# Volume per atom, effective hole mass and formation energy for crystals that contain selenium

We calculated the volume per atom, effective hole mass and formation energy of 13 crystals that contain selenium. The method was WC, and the program was SIESTA. The results are in the table.

```
crystal      structure  volume per atom (Å³)  hole mass (mₑ)  formation energy (eV/atom)
MgGa2Te2Se2         C2                 28.62            0.25                       -0.61
ZnCd3Se4          P3m1                 27.33            0.19                       -0.55
GeSnTeSe           R3m                 27.26            0.13                       -0.30
ZnPbSeS            R3m                 26.81            0.45                       -0.49
Mg2ZnCdSe4       P-42m                 26.30            0.34                       -0.92
Zn7Te5SeS           Cm                 25.62            0.22                       -0.39
ZnCd3Se2S2          Pm                 25.43            0.24                       -0.61
MgGa2Se4           I-4                 25.34            0.42                       -0.79
MgZnSe2         Pmn2_1                 24.81            0.37                       -0.93
Al2CuAuSe4         I-4                 23.13            0.31                       -0.48
MgZn2SeS2        I-4m2                 21.83            0.42                       -0.95
Al3GaSe6            R3                 20.87            0.49                       -0.79
Sn2SeO3           R-3m                 17.32            1.88                       -1.24
```

The effective hole mass ranged from 0.13 mₑ for GeSnTeSe to 1.88 mₑ for Sn2SeO3. A larger effective hole mass generally went with a smaller volume per atom. This was a tendency, not a strict rule. Compare ZnPbSeS with Al2CuAuSe4. The effective hole mass of ZnPbSeS was 0.45 mₑ, that of Al2CuAuSe4 was 0.31 mₑ. The volume per atom came to 26.81 Å³ and 23.13 Å³. So the volume per atom of ZnPbSeS was larger, against the tendency.